The table lists the formation energy, density of states near the Fermi level, mean nearest-neighbour distance and maximum atomic spin moment of 6 crystals that contain iridium, calculated with PBEsol in VASP.

```json
[
  {"crystal": "MnGa4Ir3", "structure": "Im-3m", "formation energy (eV/atom)": -0.310, "DOS within 0.2 eV of the Fermi level (states/eV per atom)": 0.53, "mean nearest-neighbour distance (Å)": 2.594, "max. spin moment of an atom (μB)": 1.26},
  {"crystal": "Li3Ti2Ir3B", "structure": "R3m", "formation energy (eV/atom)": -0.320, "DOS within 0.2 eV of the Fermi level (states/eV per atom)": 0.65, "mean nearest-neighbour distance (Å)": 2.156, "max. spin moment of an atom (μB)": 0.10},
  {"crystal": "Li3IrN", "structure": "Pm-3m", "formation energy (eV/atom)": 0.482, "DOS within 0.2 eV of the Fermi level (states/eV per atom)": 0.85, "mean nearest-neighbour distance (Å)": 2.053, "max. spin moment of an atom (μB)": 0.94},
  {"crystal": "VCo2Ir2Ge", "structure": "P-6m2", "formation energy (eV/atom)": -0.074, "DOS within 0.2 eV of the Fermi level (states/eV per atom)": 0.91, "mean nearest-neighbour distance (Å)": 2.427, "max. spin moment of an atom (μB)": 0.73},
  {"crystal": "Co3Ir", "structure": "P-6m2", "formation energy (eV/atom)": 0.076, "DOS within 0.2 eV of the Fermi level (states/eV per atom)": 1.24, "mean nearest-neighbour distance (Å)": 2.466, "max. spin moment of an atom (μB)": 1.67},
  {"crystal": "Co2NiIr", "structure": "P-6m2", "formation energy (eV/atom)": 0.084, "DOS within 0.2 eV of the Fermi level (states/eV per atom)": 1.30, "mean nearest-neighbour distance (Å)": 2.474, "max. spin moment of an atom (μB)": 1.70}
]
```

Li3IrN sits at the bottom of the mean nearest-neighbour distance range with 2.053 Å, and MnGa4Ir3 at the top with 2.594 Å. Crystals with a larger maximum atomic spin moment tend to have a larger mean nearest-neighbour distance as well. Li3IrN runs against this trend: its maximum atomic spin moment is larger than that of Li3Ti2Ir3B (0.94 μB against 0.10 μB), yet its mean nearest-neighbour distance is smaller (2.053 Å against 2.156 Å).